# Electron affinity and minimum direct gap of sheets that contain oxygen

We calculated the electron affinity and minimum direct gap of 11 sheets that contain oxygen. The method was PBE+D3(BJ), and the program was GPAW 26.7.0.

```
crystal	form	electron affinity (eV)	minimum direct gap (eV)
Mg2H2O3	2 layers	1.0	2.8
NaBH4O4	2 layers	1.2	4.7
AlHO2	3 layers	1.2	4.5
MgZnH4O4	2 layers	1.3	2.7
CaCdH4O4	3 layers	1.8	2.8
Hg2SiO4	single layer	3.8	2.9
Si2CO2	2 layers	4.5	2.7
WO2	4 layers	5.0	1.6
Ti2CO2	2 layers	5.7	1.0
Ge2CO2	3 layers	6.0	1.5
NiO2	4 layers	7.0	1.2
```

NaBH4O4 has the largest minimum direct gap in the table, 4.7 eV. Ti2CO2 has the smallest, 1.0 eV. The table shows a trend. When the electron affinity is larger, the minimum direct gap is mostly smaller. Among the departures from this tendency is Hg2SiO4. Its electron affinity of 3.8 eV exceeds the 1.3 eV of MgZnH4O4, whereas its minimum direct gap (2.9 eV) is larger than the 2.7 eV found for MgZnH4O4. Of the crystals here, 5 contain hydrogen. For them the mean minimum direct gap is 3.5 eV, against 1.8 eV for the others.